**Elastic constant C12, elastic constant C33, elastic constant C13 and elastic constant C44 in crystals that contain zinc, computed values**

Below are elastic constant C12, elastic constant C33, elastic constant C13 and elastic constant C44 for 8 crystals that contain zinc. All numbers come from Stillinger-Weber calculations run in LAMMPS 22 Jul 2025.

```
crystal     structure  C12 (GPa)  C33 (GPa)  C13 (GPa)  C44 (GPa)
Zn5Hg2TeS6        R3m       79.9     129.25      66.06      24.76
Zn5Hg3SeS7       P3m1       64.4     127.56      61.10      23.54
ZnHg2SeS2       I-4m2       45.5      87.28      54.13      17.58
CdZnS2          I-42d       54.6     107.53      51.94      38.73
Zn3CdSe2S2        R3m       48.5     126.65      48.47      30.12
ZnHg2Te2S        P3m1       38.4      87.10      39.04      17.55
Zn5Cd2Se7         R3m       45.9      96.94      37.19      24.15
ZnHg6Te6Se        R3m       35.9      72.99      32.89      14.35
```

- Broadly, where the elastic constant C12 is higher, the elastic constant C33 is higher too.
- Not every pair fits. CdZnS2 has 54.6 GPa for the elastic constant C12 and Zn3CdSe2S2 has 48.5 GPa, but the elastic constant C33 of CdZnS2 (107.53 GPa) is lower than that of Zn3CdSe2S2 (126.65 GPa).
- Of all entries, Zn5Hg2TeS6 has the highest elastic constant C12 (79.9 GPa) and ZnHg6Te6Se the lowest (35.9 GPa).